Calculated band gap and ionisation energy of films that contain antimony

Below are 11 films that contain antimony. For each one, VASP calculations at the HSE06 level give the band gap and ionisation energy shown. The structures come from an earlier relaxation with r2SCAN, not with the method used here.

```
crystal,crystal structure,film,band gap (eV),ionisation energy (eV)
Al2SbAs(11-20),P3m1,10.4 Å,1.7,5.42
Ga2InSb3(100),I-4m2,4.4 Å,1.4,5.15
CaMg2Sb2(10-11),P-3m1,10.6 Å,1.6,5.27
GaIn2Sb3(100),Imm2,4.5 Å,1.7,5.20
AlIn2Sb3(100),I-4m2,4.5 Å,1.7,5.26
AlGa2SbAs2(11-20),P3m1,4.1 Å,2.2,5.66
GaIn4Sb3As2(010),Cm,4.4 Å,1.8,5.31
GaIn3Sb2As2(010),Cm,11.0 Å,1.1,5.07
In3SbAs2(100),I-4m2,4.4 Å,1.8,5.22
In3SbAsP(010),Cm,8.7 Å,1.6,5.27
CdSiSbN(11-20),P3m1,3.9 Å,2.4,5.46
```

The band gap ranges from 1.1 eV for GaIn3Sb2As2(010) up to 2.4 eV for CdSiSbN(11-20). In general, a higher ionisation energy goes with a larger band gap in this table. Al2SbAs(11-20) and In3SbAs2(100) go against the tendency. The ionisation energy of Al2SbAs(11-20) is higher (5.42 eV, compared with 5.22 eV), and still its band gap is smaller: 1.7 eV compared with 1.8 eV. The trend also fails for CaMg2Sb2(10-11) and GaIn2Sb3(100). Here CaMg2Sb2(10-11) reaches a higher ionisation energy than GaIn2Sb3(100) does (5.27 eV and 5.20 eV), while the band gap of CaMg2Sb2(10-11) is smaller than that of GaIn2Sb3(100) (1.6 eV and 1.7 eV).